The following table contains calculated values: the net spin moment per atom and work function of 11 films that contain nickel, obtained with PBE in SIESTA.

```
crystal         crystal structure                     film  net moment per atom (μB)  work function (eV)
Ni2MoSi3(111)                   –  13 Å, Mo at the surface                     0.388               3.442
Mn2Fe3Ni5(110)                  –   9 Å, Mn at the surface                     1.950               3.915
MnGaNi2(100)               I4/mmm                    3.8 Å                     1.142               4.023
CoNiPd(11-20)                P3m1                    5.3 Å                     0.990               4.324
NiMoSi(110)          half-Heusler                    4.0 Å                     0.000               4.383
MnAl2Ni(110)               P4/mmm                    7.9 Å                     0.698               4.454
CrNiTe2(11-20)                  –   8 Å, Te at the surface                     0.678               4.522
MnNi2Ge2(001)                Cmcm                    5.0 Å                     0.650               4.780
Ni3Pt(111)             Cu3Au type                    6.3 Å                     0.707               4.899
Ni2PdPt(110)                 Pmmm                    8.7 Å                     0.573               4.993
CoNi3Pt2(100)                   –  13 Å, Pt at the surface                     0.784               5.123
```

Of the crystals listed, Mn2Fe3Ni5(110) has the largest net spin moment per atom, 1.950 μB, and NiMoSi(110) the smallest, 0.000 μB. For this set, the net spin moment per atom and the work function appear to be unrelated. Averaged over the 4 crystals that contain manganese, the net spin moment per atom is 1.110 μB. For the remaining crystals the mean is 0.589 μB.